Here we look at 7 crystals of space group P-1 that contain oxygen. For each one, the table gives the lattice parameter a, effective hole mass and lattice parameter b, calculated with PBE using GPAW 26.7.0.

```
crystal      a (Å)  hole mass (mₑ)  b (Å)
BiSbP2O10   5.3549             2.6  5.558
Al2SiO5     5.6537             2.6  7.228
BiSbAs2O10  5.5339             2.5  5.751
Hf2SiGeO8   4.6585             2.1  5.457
HfSi2GeO8   4.4820             1.7  5.283
SiGeSn2O8   4.6424             1.5  5.435
SiGe2SnO8   4.5274             1.4  5.363
```

Of all the crystals in the table, Al2SiO5 has the largest lattice parameter a, at 5.6537 Å, and HfSi2GeO8 has the smallest lattice parameter a, at 4.4820 Å. Here the order by lattice parameter a and the order by lattice parameter b are identical, without a single exception. On average, the lattice parameter a is 4.5776 Å for the 4 crystals that contain germanium and 5.5142 Å for all the others.